**Calculated mean nearest-neighbour distance, net spin moment per atom and band gap for films with (11-20) faces**

Table of mean nearest-neighbour distance, net spin moment per atom and band gap, calculated with PBE in the unnamed plane-wave code, covering 7 films with (11-20) faces.

```
crystal              crystal structure                    film  mean nearest-neighbour distance (Å)  net moment per atom (μB)  band gap (eV)
CoAg(11-20)                       R-3m                   6.8 Å                                 2.51                       0.9            0.0
Co3Ag2Pd(11-20)                      –  8 Å, Pd at the surface                                 2.51                       1.0            0.0
Ni2Pd(11-20)                     P-3m1                   4.0 Å                                 2.42                       0.6            0.0
CoRh(11-20)                    WC type                   6.6 Å                                 2.48                       1.4            0.0
Al3Co3Ni2Pt2(11-20)                  –  8 Å, Co at the surface                                 2.40                       0.6            0.0
Co3Ge2(11-20)                    P-6m2                   3.9 Å                                 2.41                       0.7            0.0
La2AlFeO6(11-20)                   R-3                   8.3 Å                                 1.99                       0.5            0.3
```

On the whole, crystals with a larger net spin moment per atom also have a larger mean nearest-neighbour distance, though not without exception. Compare CoRh(11-20) with CoAg(11-20): CoRh(11-20) has the larger net spin moment per atom (1.4 μB against 0.9 μB) but the smaller mean nearest-neighbour distance (2.48 Å against 2.51 Å).